PET-OMat-S calculations in UPET 0.3.1 gave the formation energy, mean nearest-neighbour distance and density listed here for 12 crystals that contain niobium.

```
crystal,formation energy (eV/atom),mean nearest-neighbour distance (Å),density (g/cm³)
NbVSe4 (P2_1/c),-0.621,2.523,6.013
NbMn2Al (Heusler),-0.282,2.602,7.030
NbTe (NiAs type),-0.022,2.825,7.588
Nb4CN3 (P3m1),-0.805,2.214,7.788
Nb2MoN3 (I4/mmm),-0.656,2.136,8.241
Nb2VSn (Ama2),-0.103,2.648,8.267
HfNb2VC4 (R3m),-0.603,2.210,8.681
Ta2Nb4C3 (C2/m),-0.549,2.195,10.004
Ta2NbVC2 (P3m1),-0.537,2.150,11.011
Ta3Nb5 (Pmmm),0.003,2.867,11.429
Ta4NbVC4 (C2/m),-0.588,2.160,12.137
TaNbRu2 (P4mm),-0.254,2.711,12.225
```

The highest formation energy was found for Ta3Nb5, at 0.003 eV/atom. The lowest formation energy was that of Nb4CN3, at -0.805 eV/atom. In most pairs of crystals, the one with the larger mean nearest-neighbour distance also had the higher formation energy.

Against this tendency, NbVSe4 had a larger mean nearest-neighbour distance than Ta2NbVC2 (2.523 Å and 2.150 Å) but a lower formation energy (-0.621 eV/atom and -0.537 eV/atom). The 5 crystals that contain carbon had a mean formation energy of -0.616 eV/atom, the others one of -0.276 eV/atom.